Crystals of space group C2/m: volume per atom and density

The table lists the volume per atom and density of 14 crystals of space group C2/m, which we calculate with PET-OMAD-S in UPET. We take the mean atomic mass from the formula, so it does not depend on the calculations.

\begin{tabular}{lrrr}
\hline
crystal & volume per atom (Å³) & density (g/cm³) & mean atomic mass (u) \\
\hline
Nb8CN7 & 10.5 & 8.4 & 53 \\
Sc4AlN5 & 10.6 & 4.3 & 28 \\
Mg2CdO3 & 10.7 & 5.4 & 35 \\
Zr5Nb2N7 & 11.4 & 7.7 & 53 \\
Zr2HfN3 & 11.6 & 9.6 & 67 \\
AlIn2Cu3O6 & 12.3 & 6.1 & 45 \\
NbO2 & 13.3 & 5.2 & 42 \\
Na2Ag4S3 & 19.6 & 5.4 & 64 \\
Na3LuY2S6 & 21.8 & 3.9 & 51 \\
Li3Al2Bi2 & 22.7 & 5.1 & 70 \\
Ge4Te3Se & 24.6 & 6.3 & 94 \\
SiGeSn & 25.2 & 4.8 & 73 \\
Ca3Nb4Pb3S16 & 25.7 & 4.0 & 63 \\
Ba3Nb4Pb3S16 & 27.0 & 4.5 & 74 \\
\hline
\end{tabular}

Of all crystals listed, Ba3Nb4Pb3S16 shows the largest volume per atom, at 27.0 Å³, while Nb8CN7 shows the smallest, at 10.5 Å³. The mean atomic mass and the volume per atom follow a common tendency, with a higher mean atomic mass generally going with a larger volume per atom.

Zr2HfN3 departs from this trend: its mean atomic mass is higher than that of Na3LuY2S6 (67 u against 51 u), yet its volume per atom is smaller (11.6 Å³ against 21.8 Å³). Nb8CN7 and NbO2 form a further counterexample. Although Nb8CN7 has the higher mean atomic mass (53 u versus 42 u), it has a smaller volume per atom, with 10.5 Å³ against 13.3 Å³ for NbO2. Averaged over the 4 crystals that contain nitrogen, the volume per atom is 11.0 Å³, compared with 20.3 Å³ for the rest.